### Formation energy, mean nearest-neighbour distance and density of crystals that contain sulfur

For 17 crystals that contain sulfur we compute the formation energy, mean nearest-neighbour distance and density with PBEsol, using SIESTA, and collect the results in the table below. We derive the mean atomic mass from the formula alone, not from the calculations.

| crystal | formation energy (eV/atom) | mean atomic mass (u) | mean nearest-neighbour distance (Å) | density (g/cm³) |
|---|---|---|---|---|
| ZrS (P4/nmm) | -1.7144 | 62 | 2.599 | 5.870 |
| Ti3FeS6 (R-3) | -1.3808 | 39 | 2.313 | 4.172 |
| Ti3CoS6 (R-3) | -1.3803 | 39 | 2.324 | 4.170 |
| SnS2O6 (Pa-3) | -1.2142 | 31 | 1.638 | 3.644 |
| Al3GaTe2S4 (Cm) | -0.8221 | 53 | 2.353 | 3.542 |
| HfSn3S8 (R-3m) | -0.7451 | 66 | 2.568 | 4.711 |
| TiSn3Se2S6 (C2) | -0.6209 | 63 | 2.521 | 4.418 |
| Pb5Se3S2 (R-3m) | -0.6183 | 134 | 3.014 | 7.979 |
| SnPb4Se3S2 (R-3m) | -0.5945 | 125 | 2.993 | 7.551 |
| Co4NiPdS8 (F-43m) | -0.5503 | 47 | 2.206 | 5.334 |
| Co2PdS4 (spinel) | -0.5279 | 50 | 2.242 | 5.516 |
| Cd12Te2Se9S (Cm) | -0.5267 | 98 | 2.641 | 5.536 |
| InS (I4/mcm) | -0.5002 | 73 | 2.708 | 4.992 |
| Cd6Te3SeS2 (Cm) | -0.4447 | 100 | 2.624 | 5.546 |
| Li6CS (P-6m2) | -0.3012 | 11 | 2.174 | 1.440 |
| Ag3Bi2PS6 (P-3m1) | -0.2097 | 80 | 2.686 | 6.667 |
| Na4SrCS (P-6m2) | 0.0240 | 32 | 2.707 | 2.285 |

A larger mean nearest-neighbour distance tends to go with a higher mean atomic mass in this table. Compare Na4SrCS with TiSn3Se2S6. The mean nearest-neighbour distance of Na4SrCS is larger (2.707 Å against 2.521 Å), while its mean atomic mass is lower (32 u against 63 u). Pb5Se3S2 shows the largest mean nearest-neighbour distance in the table (3.014 Å), while SnS2O6 shows the smallest (1.638 Å).